Table of elastic constant C33, density and volume per atom for crystals that contain boron

Below you will find 11 crystals that contain boron, each with its elastic constant C33, density and volume per atom as calculated in the unnamed plane-wave code with PBEsol.

| crystal | structure | C33 (GPa) | density (g/cm³) | volume per atom (Å³) |
|---|---|---|---|---|
| GaCu2BSe4 | I-4 | 117.07 | 5.74 | 18.9 |
| Sr3BPO3 | P6_3/mmc | 80.88 | 3.93 | 18.6 |
| GaBAs2 | P3m1 | 245.23 | 5.36 | 17.9 |
| YAg2B2C | I4/mmm | 268.00 | 7.01 | 13.4 |
| HfNbB2 | R-3m | 329.29 | 9.52 | 12.8 |
| BaGaBO3F2 | P-62c | 88.37 | 5.15 | 12.2 |
| WB | I4_1/amd | 609.17 | 15.76 | 10.3 |
| B2AsN | P3m1 | 584.62 | 4.77 | 9.6 |
| LuB2C2 | P4/mbm | 245.59 | 7.74 | 9.5 |
| TiMo2B6 | R-3m | 409.79 | 6.59 | 8.5 |
| VB2 | P6/mmm | 512.53 | 5.24 | 7.7 |

The elastic constant C33 ranges from 80.88 GPa for Sr3BPO3 up to 609.17 GPa for WB. As a rough guide, the crystals whose volume per atom is larger are mostly the ones whose elastic constant C33 is lower. The tendency does not hold for WB and TiMo2B6. Although WB has a larger volume per atom (10.3 Å³ against 8.5 Å³), its elastic constant C33 (609.17 GPa) is higher than that of TiMo2B6 (409.79 GPa).